Calculated longitudinal speed of sound, volume per atom and minimum optical phonon frequency of crystals that contain zinc

For 20 crystals that contain zinc I calculated the longitudinal speed of sound, volume per atom and minimum optical phonon frequency with MACE-MPA-0+D3(BJ), running the calculations in MACE. The table lists the results.

| crystal | longitudinal speed of sound (km/s) | volume per atom (Å³) | min. optical phonon at Γ (cm⁻¹) |
|---|---|---|---|
| Zn3Hg3Te5S (P3m1) | 3.060 | 30.3 | 16.8 |
| Zn5Hg3O8 (Pm) | 4.249 | 14.1 | 16.8 |
| Zn2Be3Cd2Te7 (R3m) | 3.811 | 27.3 | 17.1 |
| Zn2Be3Cd2S7 (R3m) | 5.494 | 18.4 | 29.3 |
| MgZnCdSe3 (P3m1) | 3.934 | 25.9 | 30.4 |
| Zn2Ga2CdO6 (R3m) | 5.628 | 12.0 | 37.2 |
| Zn4Si3GeSb8 (P-4) | 3.945 | 27.5 | 38.4 |
| Sc2Zn2CdO6 (R3m) | 5.982 | 13.0 | 39.4 |
| Zn2Al2CdO6 (R3m) | 6.367 | 11.3 | 41.6 |
| ZnCdSnO4 (Pmma) | 5.518 | 13.1 | 46.5 |
| MgZn3Cd2O6 (Cm) | 5.235 | 13.4 | 51.3 |
| ZnSe (wurtzite) | 4.406 | 22.9 | 53.4 |
| Mg2Zn3O5 (Imm2) | 6.531 | 12.0 | 80.6 |
| ZnO (wurtzite) | 5.890 | 12.2 | 91.2 |
| ScZnAlO4 (R3m) | 6.764 | 11.4 | 91.7 |
| Mg2ZnCdO4 (R3m) | 6.756 | 10.4 | 95.8 |
| Zn2Al3GaO8 (Cm) | 7.661 | 10.1 | 105.9 |
| HfZnAl2N4 (Pm) | 6.722 | 11.9 | 108.1 |
| MgZnSn2O6 (R3) | 6.333 | 11.5 | 123.1 |
| ZnAl4CdO8 (F-43m) | 7.724 | 10.1 | 156.3 |

In this table ZnAl4CdO8 reaches the highest longitudinal speed of sound, 7.724 km/s, while Zn3Hg3Te5S has the lowest longitudinal speed of sound, 3.060 km/s. I see a tendency for crystals with a higher longitudinal speed of sound to have a smaller volume per atom, with some exceptions. Sc2Zn2CdO6 has a higher longitudinal speed of sound than Zn2Ga2CdO6 (5.982 km/s against 5.628 km/s), yet its volume per atom is larger (13.0 Å³ against 12.0 Å³). For the 5 crystals that contain aluminium, the longitudinal speed of sound averages 7.048 km/s, against 5.118 km/s for the remaining ones.